This table covers 9 point defects in crystals that contain tantalum. It shows the change in volume per atom and distance to the site's neighbours of each. The values were computed with PBE, using GPAW 26.7.0.

| crystal | crystal structure | defect | change in volume (%) | mean distance to neighbours (Å) |
|---|---|---|---|---|
| TaV4Cr | F-43m | Mo-doped, cell of 24 atoms | −0.685 | 2.920 |
| TiTaSi2C4 | P3m1 | 25% P | −0.823 | 1.900 |
| TaNbC2 | P-6m2 | 11.1% Hf | 0.770 | 2.338 |
| Ta2NbVC2 | P3m1 | 25% Ti | 0.894 | 2.154 |
| Ta2VC3 | I4/mmm | 25% Nb | −0.095 | 2.208 |
| TaB2 | P6/mmm | 12.5% P, +0.75% biaxial strain in the (0001) plane | 5.023 | 1.907 |
| TaSi5C6 | P3m1 | 16.7% P | 14.574 | 2.431 |
| TaSiC2 | P3m1 | 25% P | 12.530 | 2.296 |
| ScTaInC | P-6m2 | 12.5% Pb | 0.170 | 3.218 |

Knowing the change in volume per atom does not help to predict the distance to the site's neighbours for these crystals.